# Elastic constant C12 and transverse speed of sound for a set of crystals of space group I4/mmm

Each of the 10 crystals of space group I4/mmm in the table was calculated with PET-OMAD-S using UPET 0.3.1, and the columns give their elastic constant C12 and transverse speed of sound.

| crystal | C12 (GPa) | transverse speed of sound (km/s) |
|---|---|---|
| TaAs2 | 117.80 | 2.75 |
| ZnSn4Te5 | 47.74 | 1.77 |
| VAl3 | 92.65 | 4.90 |
| ScCo2Si2 | 111.81 | 4.15 |
| LuCu2Si2 | 61.09 | 2.70 |
| K2HgO2 | 19.15 | 1.73 |
| YCo2Si2 | 100.50 | 4.02 |
| LaCo2Si2 | 94.15 | 3.50 |
| K2Na3Cl5 | 19.24 | 2.36 |
| Ti2VC3 | 185.89 | 5.49 |

- The highest transverse speed of sound in the table belongs to Ti2VC3 (5.49 km/s), the lowest to K2HgO2 (1.73 km/s).
- If the crystals are compared in pairs, the one with the higher transverse speed of sound mostly has the higher elastic constant C12 too.
- VAl3 and TaAs2 go against this trend. VAl3 has the higher transverse speed of sound of the two (4.90 km/s against 2.75 km/s), yet its elastic constant C12, 92.65 GPa, is lower than that of TaAs2, 117.80 GPa.
- The series ScCo2Si2 4.15 km/s, YCo2Si2 4.02 km/s, LaCo2Si2 3.50 km/s replaces a single element by the next one down its group, and each step lowers the transverse speed of sound.